# Lattice parameter b and formation energy calculated for crystals of space group P2_1/m that contain sulfur

For 11 crystals of space group P2_1/m that contain sulfur, the lattice parameter b and formation energy were obtained from PBEsol calculations in Quantum ESPRESSO and are collected in the following table.

| crystal | b (Å) | formation energy (eV/atom) |
|---|---|---|
| BaPbS2O6 | 5.486 | −1.8130 |
| PbSO3 | 5.323 | −1.3764 |
| SrSO3 | 5.252 | −2.2934 |
| KHS | 4.870 | −0.8033 |
| BaCSIN | 4.689 | −0.9493 |
| BaCSNCl | 4.586 | −1.1393 |
| NaHS | 4.516 | −0.7103 |
| TaVS5 | 4.393 | −0.5929 |
| ScTlSeS | 3.817 | −1.3274 |
| ZrTiS4 | 3.656 | −1.4276 |
| HfTiS4 | 3.642 | −1.4231 |

The lowest formation energy is obtained for SrSO3, with −2.2934 eV/atom, and the highest for TaVS5, with −0.5929 eV/atom. The lattice parameter b does not vary in any systematic way with the formation energy for these crystals. A mean formation energy of −1.8276 eV/atom is obtained for the 3 crystals that contain oxygen, and one of −1.0467 eV/atom for the remaining crystals.